**Table of mean nearest-neighbour distance and band gap for crystals that contain oxygen**

The following 8 crystals that contain oxygen were calculated with PBEsol, using VASP. For each crystal the table shows the mean nearest-neighbour distance and band gap.

| crystal | mean nearest-neighbour distance (Å) | band gap (eV) |
|---|---|---|
| KClO3 (Pnma) | 1.76 | 5.55 |
| TaNbGa2O8 (Cm) | 1.89 | 3.68 |
| Ti4SN4O (Cm) | 1.91 | 1.80 |
| TiO2 (P4_2/mnm) | 1.94 | 1.83 |
| HfTiO4 (P-4m2) | 1.98 | 2.37 |
| Zn2SnO3 (P3m1) | 2.02 | 0.00 |
| HfTi2Pb3O9 (Pm) | 2.03 | 1.99 |
| SrMoSO2 (P4/mmm) | 2.24 | 0.00 |

The band gap and the mean nearest-neighbour distance tend to move in opposite directions here: a larger band gap usually comes with a smaller mean nearest-neighbour distance. The trend does not hold for HfTiO4 and Ti4SN4O. The band gap is 2.37 eV for HfTiO4 and 1.80 eV for Ti4SN4O, while the mean nearest-neighbour distance is 1.98 Å and 1.91 Å respectively, so the mean nearest-neighbour distance of HfTiO4 is larger. As a rule, the band gaps obtained with PBEsol come out smaller than those measured.